Calculated minimum optical phonon frequency, elastic constant C11 and elastic constant C13 of crystals of three elements

The table lists the minimum optical phonon frequency, elastic constant C11 and elastic constant C13 of 9 crystals of three elements, calculated with PET-OMAD-S in UPET 0.3.1.

| crystal | min. optical phonon at Γ (cm⁻¹) | C11 (GPa) | C13 (GPa) |
|---|---|---|---|
| MgZn4Te5 (R3m) | 26.55 | 76 | 27.1 |
| In6As5P (P3m1) | 27.90 | 97 | 31.3 |
| Ga3SbAs2 (I-4m2) | 60.75 | 108 | 42.0 |
| MgZn4S5 (R3m) | 41.90 | 113 | 42.2 |
| AgBiTe2 (R-3m) | 65.16 | 77 | 43.0 |
| AlIn4P5 (I-4) | 73.28 | 103 | 54.3 |
| Pd2BiAs (P-6m2) | 83.40 | 126 | 110.1 |
| TiWN (P4/nmm) | 87.31 | 403 | 130.9 |
| ZrV2N3 (P-3m1) | 137.22 | 408 | 226.0 |

In the table, MgZn4Te5 has the lowest minimum optical phonon frequency, 26.55 cm⁻¹, and ZrV2N3 the highest, 137.22 cm⁻¹. A higher elastic constant C13 mostly goes with a higher minimum optical phonon frequency. The trend does not hold for MgZn4S5 compared with Ga3SbAs2. With an elastic constant C13 of 42.2 GPa against 42.0 GPa, MgZn4S5 still has the lower minimum optical phonon frequency, 41.90 cm⁻¹ against 60.75 cm⁻¹.